## Results for crystals of space group Cmcm that contain oxygen: lattice parameter c and Young's modulus

The table lists lattice parameter c and Young's modulus for 7 crystals of space group Cmcm that contain oxygen, all calculated with PET-OMat-S+D3(BJ) in UPET. Whether every crystal listed here can actually be made was not established by these calculations. Some are known only as calculated structures.

```
crystal	c (Å)	Young's modulus (GPa)
MgVO3	5.266	86.0
SrBiClO2	5.626	53.4
SrBiBrO2	5.693	73.0
SrBiIO2	5.788	62.5
NbCrO4	6.123	139.4
CrSbO4	6.188	99.9
CrAsO4	6.251	161.0
```

- On the whole, a larger lattice parameter c went with a higher Young's modulus in this table.
- SrBiIO2 and MgVO3 did not fit the tendency. SrBiIO2 had the larger lattice parameter c, 5.788 Å against 5.266 Å, and still the lower Young's modulus, 62.5 GPa against 86.0 GPa.
- Going down the group in SrBiClO2 53.4 GPa, SrBiBrO2 73.0 GPa, SrBiIO2 62.5 GPa, the Young's modulus followed no single direction.
- A mean Young's modulus of 133.4 GPa was found for the 3 crystals that contain chromium, and of 68.7 GPa for the others.